A comparison of gap between filled and empty levels, maximum shift of a host atom and defect formation energy in point defects in crystals that contain aluminium

The table below lists the gap between filled and empty levels, maximum shift of a host atom and defect formation energy of 8 point defects in crystals that contain aluminium. All values were calculated with PBEsol in VASP 6.6.1.

```
crystal     crystal structure                                                defect  gap between filled and empty levels (eV)  max. shift of a host atom (Å)  defect formation energy (eV)
Al4GaAs2P3                R3m  As vacancy (next to 1 Al and 3 Ga), cell of 29 atoms                                     0.000                            0.4                           3.3
GaAlP2                   P3m1                    P-on-Ga antisite, cell of 36 atoms                                     0.258                            0.0                           2.5
Al2InP3                  Imm2                   Al-on-In antisite, cell of 30 atoms                                     1.480                            0.1                          −0.7
Al3InO6                    R3            Al vacancy (site 2 of 3), cell of 39 atoms                                     0.000                            0.2                          12.0
Sc2AlN3                 P-3m1                   Al-on-Sc antisite, cell of 24 atoms                                     0.527                            0.1                           1.9
Al5SbAs2P2               Imm2                     Sb interstitial, cell of 31 atoms                                     0.000                            1.2                           3.4
Al2GaIn2N5                R3m     Al-on-In antisite (site 1 of 2), cell of 30 atoms                                     0.790                            0.2                          −3.3
AlGaIn2O6               P-6m2                   In-on-Ga antisite, cell of 40 atoms                                     1.704                            0.1                           1.5
```

For the crystals that contain indium, 4 in total, the mean gap between filled and empty levels is 0.994 eV. For the rest it is 0.196 eV. The defect formation energy and the gap between filled and empty levels tend to move in opposite directions, so a higher defect formation energy usually comes with a smaller gap between filled and empty levels. The In-on-Ga antisite in AlGaIn2O6 departs from this tendency: its defect formation energy is higher than that of the Al-on-In antisite in Al2GaIn2N5 (1.5 eV against −3.3 eV), yet its gap between filled and empty levels is larger (1.704 eV against 0.790 eV).

The defects are neutral, and their energies are given for atoms exchanged with the pure elements.